Layer spacing and band gap across sheets that contain antimony

The table below holds calculated values of layer spacing and band gap for 9 sheets that contain antimony. All of them come from PBE+D3 runs in SIESTA.

\begin{tabular}{lrrr}
\hline
crystal & form & layer spacing (Å) & band gap (eV) \\
\hline
Sb2S3 & 2 layers & 9.138 & 0.5 \\
BiSbTe2Se & 2 layers & 9.904 & 0.4 \\
Bi2Sb2Te3Se3 & 2 layers & 9.869 & 0.4 \\
BiSb3Te3Se3 & 2 layers & 9.986 & 0.4 \\
Sb2TeSeS & 2 layers & 9.585 & 0.3 \\
InBi2SbTe6 & 2 layers & 10.139 & 0.2 \\
Sb4SeS5 & 3 layers & 9.278 & 0.2 \\
GeSnSb4Te8 & 2 layers & 13.936 & 0.0 \\
LiSbSe2 & 2 layers & 11.830 & 0.0 \\
\hline
\end{tabular}

The table shows a tendency for the band gap to decrease as the layer spacing increases. BiSb3Te3Se3 and Sb4SeS5 go against this tendency: BiSb3Te3Se3 has the larger layer spacing (9.986 Å against 9.278 Å), yet its band gap is larger (0.4 eV against 0.2 eV). The tendency fails again for BiSbTe2Se against Sb2TeSeS. With 9.904 Å, BiSbTe2Se has a larger layer spacing than Sb2TeSeS with 9.585 Å, while its band gap, 0.4 eV, is larger than the 0.3 eV of Sb2TeSeS. The layer spacing peaks at 13.936 Å for GeSnSb4Te8 and bottoms out at 9.138 Å for Sb2S3. Compare Sb2S3 and Sb4SeS5: similar layer spacings (9.138 Å, 9.278 Å), clearly different band gaps (0.5 eV, 0.2 eV).